In the table below are the Drude plasma energies of 6 crystals that contain hydrogen. These values were not taken from elsewhere but calculated by us with PBE in Quantum ESPRESSO. We list the mean atomic mass only for reference, since it follows from the chemical formula and not from the calculations.

| crystal | structure | mean atomic mass (u) | Drude plasma energy (eV) |
|---|---|---|---|
| HfH2 | I4/mmm | 60 | 3.94 |
| ZrH2 | I4/mmm | 31 | 3.63 |
| CrH2 | fluorite | 18 | 5.38 |
| TiH2 | I4/mmm | 17 | 3.07 |
| TiH2 | fluorite | 17 | 2.86 |
| ScH2 | fluorite | 16 | 4.65 |

Of all the entries, CrH2 shows the highest Drude plasma energy, namely 5.38 eV, and TiH2 (fluorite) the lowest, namely 2.86 eV. The mean atomic mass and the Drude plasma energy do not appear to be connected in any clear way for these crystals. The values TiH2 (I4/mmm) 3.07 eV, ZrH2 3.63 eV, HfH2 3.94 eV show the Drude plasma energy rising with every step down the group of the one element that changes.